**Mean nearest-neighbour distance, effective electron mass and band gap for a set of crystals that contain zinc**

The table lists the mean nearest-neighbour distance, effective electron mass and band gap of 13 crystals that contain zinc, calculated with r2SCAN in VASP. The mean atomic mass in the table is not a result of the calculations. It follows directly from the chemical formula.

| crystal | structure | mean atomic mass (u) | mean nearest-neighbour distance (Å) | electron mass (mₑ) | band gap (eV) |
|---|---|---|---|---|---|
| MgZnCd2Hg2Te6 | C2 | 123 | 2.76 | 0.076 | 0.8 |
| CsZnCl3 | cubic perovskite | 61 | 2.71 | 0.244 | 2.0 |
| KZn4As3 | P4/mmm | 66 | 2.64 | 0.216 | 0.4 |
| ZnHgPbSe3 | P3m1 | 118 | 2.63 | 0.148 | 0.9 |
| ZnCd4SeS4 | Cm | 72 | 2.48 | 0.145 | 1.4 |
| Mg3Zn3Se4S2 | Pmn2_1 | 54 | 2.43 | 0.196 | 2.7 |
| NaZnF3 | cubic perovskite | 29 | 2.16 | 0.482 | 4.0 |
| Zn2SnF6 | P-62m | 40 | 2.09 | 0.493 | 3.2 |
| Zn3CdO4 | Amm2 | 47 | 1.99 | 0.159 | 0.7 |
| Zn5CdW2N8 | P1 | 57 | 1.95 | 0.806 | 2.6 |
| Zn2SiGeN4 | P2_1 | 36 | 1.84 | 0.269 | 3.2 |
| MgZnSi2O6 | C2/c | 24 | 1.70 | 0.474 | 4.7 |
| MgZn3C4N8 | C2 | 24 | 1.42 | 0.754 | 3.9 |

Zn5CdW2N8 shows the largest effective electron mass, 0.806 mₑ. At the other end, MgZnCd2Hg2Te6 has the smallest effective electron mass, 0.076 mₑ. The effective electron mass mostly decreases as the mean atomic mass increases, so a higher mean atomic mass usually means a smaller effective electron mass. Zn5CdW2N8 and Zn2SiGeN4 run against this tendency. Zn5CdW2N8 has the higher mean atomic mass of the two (57 u against 36 u), yet its effective electron mass is larger (0.806 mₑ against 0.269 mₑ). Another counterexample is CsZnCl3. Although its mean atomic mass (61 u) is higher than that of Zn3CdO4 (47 u), its effective electron mass (0.244 mₑ) is larger than that of Zn3CdO4 (0.159 mₑ). The mean effective electron mass is 0.610 mₑ among the 3 crystals that contain nitrogen and 0.263 mₑ among the others.